Here are 7 crystals of three elements with their density and density of states near the Fermi level. The values were calculated with LDA, using SIESTA. Only the mean atomic mass is not a calculated value here. It is taken from the formula of each crystal. As a rule, LDA gives slightly too small volumes, and the densities are correspondingly a bit too high.

```
crystal   structure  density (g/cm³)  DOS within 0.2 eV of the Fermi level (states/eV per atom)  mean atomic mass (u)
AgSnPb         Fmmm            10.12                                                      0.375                 144.6
Os2TeSe3       P3m1             9.79                                                      0.777                 124.2
TaPt2Te6       C2/m             9.69                                                      0.495                 148.5
WSeS           P3m1             9.01                                                      0.346                  98.3
NbCrC          P2/m             7.59                                                      0.636                  52.3
Ni2NCl        P-4m2             5.80                                                      0.447                  41.7
Sn2SeS3        P3m1             5.24                                                      0.389                  68.8
```

Of the crystals in the table, Os2TeSe3 has the highest density of states near the Fermi level (0.777 states/eV per atom) and WSeS the lowest density of states near the Fermi level (0.346 states/eV per atom). There is no clear pattern linking the density to the density of states near the Fermi level in these data. A similar density does not guarantee a similar density of states near the Fermi level. Os2TeSe3 and TaPt2Te6 sit at 9.79 g/cm³ and 9.69 g/cm³, yet their density of states near the Fermi level values are 0.777 states/eV per atom and 0.495 states/eV per atom.